For each of 14 crystals of space group C2/c that contain oxygen, the volume per atom, formation energy and density were calculated with SevenNet-l3i5 in SevenNet and entered in the table below.

| crystal | volume per atom (Å³) | formation energy (eV/atom) | density (g/cm³) |
|---|---|---|---|
| CaSi2O5 | 10.37 | −2.8426 | 3.53 |
| MgH2SeO5 | 11.28 | −1.3078 | 3.03 |
| MgGeO3 | 11.31 | −2.1446 | 4.26 |
| CaMgSi2O6 | 11.41 | −2.9256 | 3.15 |
| CaZnSi2O6 | 11.57 | −2.6121 | 3.70 |
| LuTiSi2O7 | 12.04 | −2.9961 | 4.90 |
| LiTaSiO5 | 12.35 | −2.7539 | 4.97 |
| Ta2O5 | 12.44 | −2.8284 | 8.43 |
| YTaO4 | 12.64 | −3.2517 | 7.31 |
| LiSbO2 | 12.69 | −1.2689 | 5.26 |
| LiTaGeO5 | 13.00 | −2.3228 | 5.44 |
| TiGe2O6 | 13.34 | −2.0834 | 4.00 |
| SbAsO5 | 14.01 | −1.2207 | 4.69 |
| Ag2PbO2 | 18.71 | −0.5447 | 8.08 |

On the whole, the volume per atom is larger where the density is higher. An exception is Ta2O5: its density is higher than that of SbAsO5 (8.43 g/cm³ against 4.69 g/cm³), yet its volume per atom is smaller (12.44 Å³ against 14.01 Å³). For each crystal the density follows from the mean atomic mass divided by the volume per atom, the former in u and the latter in Å³. The factor 1.6605 converts this to g/cm³. The largest volume per atom belongs to Ag2PbO2 (18.71 Å³) and the smallest to CaSi2O5 (10.37 Å³). A mean volume per atom of 11.12 Å³ is found for the 3 crystals that contain calcium, and of 13.07 Å³ for the rest.